The table below lists the Young's modulus, Debye temperature and elastic constant C12 of 11 crystals that contain palladium, all calculated with PET-OMat-S in UPET 0.3.1.

| crystal | structure | Young's modulus (GPa) | elastic Debye temperature (K) | C12 (GPa) |
|---|---|---|---|---|
| HfPdTe4 | P-3m1 | 33 | 140 | 22.32 |
| Al2AgPdSn2 | P-6m2 | 31 | 156 | 80.17 |
| In2AuPd2 | P3m1 | 60 | 177 | 78.99 |
| HgPd | P4/mmm | 87 | 192 | 88.06 |
| PdPt3 | Cu3Au type | 118 | 203 | 211.08 |
| Mn3Pd3AsP2 | P-6 | 70 | 247 | 109.78 |
| Sc2Pd3Ru3C2 | P-4m2 | 140 | 336 | 130.52 |
| Ti3Pd3Si2Ge | P-62m | 160 | 391 | 111.98 |
| Ni6PdPt | P4/mmm | 222 | 398 | 159.60 |
| CeAl3NiPd | P6_3/mmc | 160 | 412 | 55.44 |
| MnFe4Ni3Pd2 | P4mm | 207 | 428 | 63.02 |

- As a rule, crystals with a higher Debye temperature also tend to have a higher Young's modulus, though the tendency is not strict.
- One exception is Al2AgPdSn2: its Debye temperature of 156 K is higher than that of HfPdTe4 (140 K), but its Young's modulus, 31 GPa, is lower than the 33 GPa of HfPdTe4.
- The Debye temperature spans a range from 140 K for HfPdTe4 to 428 K for MnFe4Ni3Pd2.
- The 3 crystals that contain nickel have a mean Debye temperature of 413 K, the others one of 230 K.